Worked example: volume per atom and density of crystals that contain aluminium

Here are 8 crystals that contain aluminium together with their volume per atom and density. These values are calculated, not measured: the method is PBEsol, and the program is VASP 6.6.1. The mean atomic mass needs no calculation of the electronic structure. The formula is enough to give it.

```json
[
  {"crystal": "Al2BiSb", "structure": "P-4m2", "volume per atom (Å³)": 30.60, "density (g/cm³)": 5.220, "mean atomic mass (u)": 96.18},
  {"crystal": "Al2In4As3N3", "structure": "P3m1", "volume per atom (Å³)": 19.41, "density (g/cm³)": 5.560, "mean atomic mass (u)": 65.00},
  {"crystal": "Sr4Li4Al3Sn", "structure": "P3m1", "volume per atom (Å³)": 27.56, "density (g/cm³)": 2.902, "mean atomic mass (u)": 48.16},
  {"crystal": "Ti2AlSi2Ge", "structure": "C2", "volume per atom (Å³)": 14.82, "density (g/cm³)": 4.696, "mean atomic mass (u)": 41.92},
  {"crystal": "AlB2SbP2", "structure": "P3m1", "volume per atom (Å³)": 16.64, "density (g/cm³)": 3.864, "mean atomic mass (u)": 38.72},
  {"crystal": "ZnAl7", "structure": "P4/mmm", "volume per atom (Å³)": 16.00, "density (g/cm³)": 3.299, "mean atomic mass (u)": 31.78},
  {"crystal": "YSc2Al3N6", "structure": "P3m1", "volume per atom (Å³)": 10.25, "density (g/cm³)": 4.640, "mean atomic mass (u)": 28.65},
  {"crystal": "Al4GaB3P8", "structure": "Cm", "volume per atom (Å³)": 16.86, "density (g/cm³)": 2.818, "mean atomic mass (u)": 28.62}
]
```

The density ranges from 2.818 g/cm³ for Al4GaB3P8 up to 5.560 g/cm³ for Al2In4As3N3. Now compare density with mean atomic mass. On the whole, the crystals with a higher density are also the ones whose mean atomic mass is higher.

Compare YSc2Al3N6 and Sr4Li4Al3Sn. YSc2Al3N6 has the higher density, 4.640 g/cm³ against 2.902 g/cm³. But its mean atomic mass, 28.65 u, is lower than the 48.16 u of Sr4Li4Al3Sn. Sr4Li4Al3Sn has heavier atoms than YSc2Al3N6, yet it is less dense. Each atom simply takes up more room, 27.56 Å³ compared with 10.25 Å³.